### Computed values for point defects in crystals that contain magnesium: change in volume per atom and distance to the site's neighbours

Listed here are 17 point defects in crystals that contain magnesium with their change in volume per atom and distance to the site's neighbours, all calculated with PBEsol using VASP.

```
crystal      crystal structure                                                               defect  change in volume (%)  mean distance to neighbours (Å)
MgSiN2                    P3m1                                           Al-doped, cell of 36 atoms                  0.46                             1.79
MgZnO2                    P3m1                                                             11.1% Al                  0.03                             1.80
Mg2TiSiO6                   R3                                           Ga-doped, cell of 40 atoms                  2.46                             1.97
MgZn2O3                   P3m1                                                              16.7% N                  0.16                             2.00
Mg2ZnCdS2O2                 Pm                                                              12.5% N                  0.43                             2.04
MgZn5O6                     Cm                                           Sn-doped, cell of 36 atoms                  2.37                             2.24
MgIn4CdO8                F-43m                                                              6.25% H                  0.92                             2.25
MgAg2SnS4                  I-4                                           Ga-doped, cell of 32 atoms                 −1.73                             2.28
MgCr5Se8                 F-43m                                            V-doped, cell of 28 atoms                  0.18                             2.43
MgZn2CdS4                 P3m1                                           Ag-doped, cell of 32 atoms                 −0.91                             2.44
Mg3Te2Se                  Imm2                                           Zn-doped, cell of 30 atoms                 −1.09                             2.60
MgAl7                     R-3m                                           Ag-doped, cell of 32 atoms                 −1.41                             2.91
Li3Mg3Hg2                P-6m2                                           Al-doped, cell of 24 atoms                 −0.04                             2.96
MgTe                    I4/mmm  Ag-doped, +1.5% biaxial strain in the (001) plane, cell of 32 atoms                 −0.23                             2.98
Mg                         hcp                                                             6.25% Si                 −3.40                             3.08
Mg3TeC                   Pm-3m                                           Se-doped, cell of 40 atoms                 −0.95                             3.11
MgPb2Te2Se                P3m1                                           Tl-doped, cell of 24 atoms                 −0.51                             3.21
```

Where the distance to the site's neighbours is larger, the change in volume per atom is generally smaller. Ag-doped MgTe is an exception: its distance to the site's neighbours is larger than that of Ga-doped MgAg2SnS4 (2.98 Å against 2.28 Å), yet its change in volume per atom is larger (−0.23 % against −1.73 %). At 3.21 Å, the distance to the site's neighbours of Tl-doped MgPb2Te2Se is the largest in the table. The distance to the site's neighbours of Al-doped MgSiN2, at 1.79 Å, is the smallest.